## Calculated Drude plasma energy and Fermi velocity for crystals that contain aluminium

Entries: 11 crystals that contain aluminium. For each, Drude plasma energy and Fermi velocity as calculated with PBE (GPAW 26.7.0).

\begin{tabular}{lrrr}
\hline
crystal & structure & Drude plasma energy (eV) & mean Fermi velocity (×10⁵ m/s) \\
\hline
AlRu2W & Heusler & 3.96 & 2.5 \\
AlCoPt & P3m1 & 4.87 & 2.9 \\
AlNiPt & P3m1 & 5.83 & 4.4 \\
TiAl3 & Imm2 & 5.04 & 5.0 \\
TaAl3 & Imm2 & 6.03 & 6.6 \\
Al3Ni & I4/mmm & 7.24 & 6.8 \\
Al2NiAg & P-6m2 & 6.25 & 7.1 \\
Al2CuPt & Cm & 5.94 & 7.8 \\
LiAl2Rh & Heusler & 7.08 & 8.0 \\
Al2CuAg & Imm2 & 6.58 & 9.0 \\
Al2CuAg & Heusler & 8.02 & 9.2 \\
\hline
\end{tabular}

Of all entries, Al2CuAg (Heusler) has the highest Drude plasma energy and AlRu2W the lowest (8.02 eV and 3.96 eV). In most rows a higher Drude plasma energy goes with a higher Fermi velocity. Counterexample: Drude plasma energy of Al3Ni is higher than that of Al2CuPt (7.24 eV, 5.94 eV), yet the Fermi velocity of Al3Ni is lower (6.8 ×10⁵ m/s, 7.8 ×10⁵ m/s). Drude plasma energy is almost the same for AlNiPt and Al2CuPt, 5.83 eV and 5.94 eV. Fermi velocity differs clearly: 4.4 ×10⁵ m/s and 7.8 ×10⁵ m/s. The 3 crystals that contain silver average 6.95 eV in Drude plasma energy. The others average 5.75 eV.